### Density and lattice parameter a across crystals of space group P4/nmm that contain nitrogen

Using VASP with LDA, we calculated the density and lattice parameter a of 12 crystals of space group P4/nmm that contain nitrogen. The table summarises these values. The mean atomic mass is simply worked out from the formula, so it is not a result of the calculations.

```
crystal   density (g/cm³)  mean atomic mass (u)   a (Å)
TiV2N                 6.1                 40.94  2.9719
TaCrN                12.8                 82.32  2.9752
LaNiBN                7.5                 55.60  3.6978
TaAlN                 9.6                 73.98  2.9220
TiVN                  5.9                 37.61  2.9886
TiMo2N                8.5                 63.44  3.0347
TiTa2N               13.0                105.94  3.0951
TaNbN                12.5                 95.95  3.1069
TiTaN                11.2                 80.94  3.0840
ScHfN2                9.5                 62.87  3.1435
NbCr2WN2             10.7                 68.13  2.9664
TaMoN                13.4                 96.97  3.0543
```

The lattice parameter a ranges from 2.9220 Å for TaAlN up to 3.6978 Å for LaNiBN. In this table, the lattice parameter a and the mean atomic mass show no clear relation to each other. The lattice parameter a of TiV2N (2.9719 Å) is close to that of TaCrN (2.9752 Å). Their mean atomic mass, however, is quite different, 40.94 u for TiV2N and 82.32 u for TaCrN.

The volumes here come from LDA, which usually gives slightly smaller values than measurement and hence slightly higher densities.